The table lists the calculated density and elastic constant C12 of 11 crystals of space group Pm-3, obtained with PBEsol in VASP 6.6.1. Mean atomic masses are taken from the formulas, not from the calculations.

| crystal | density (g/cm³) | C12 (GPa) | mean atomic mass (u) |
|---|---|---|---|
| Cr6InSi | 7.692 | 124 | 56.86 |
| V6CoRh | 7.676 | 132 | 58.44 |
| Cr6CdGe | 8.311 | 125 | 62.13 |
| V6PdPt | 9.395 | 138 | 75.89 |
| Nb6CoRh | 9.204 | 120 | 89.91 |
| AlPtMo6 | 10.978 | 145 | 99.72 |
| IrMo7 | 11.707 | 167 | 107.98 |
| Nb6BiSb | 10.072 | 109 | 111.02 |
| Ta6SiGe | 14.881 | 133 | 148.30 |
| Ta7Ir | 17.462 | 153 | 182.36 |
| IrW7 | 19.622 | 176 | 184.89 |

The elastic constant C12 is highest for IrW7 (176 GPa) and lowest for Nb6BiSb (109 GPa). Crystals with a higher elastic constant C12 tend to have a higher density. Compared with Nb6BiSb, V6CoRh has the higher elastic constant C12 (132 GPa against 109 GPa), yet its density is lower, at 7.676 g/cm³ against 10.072 g/cm³. For the 3 crystals that contain iridium, the mean elastic constant C12 is 165 GPa, compared with 128 GPa for the rest.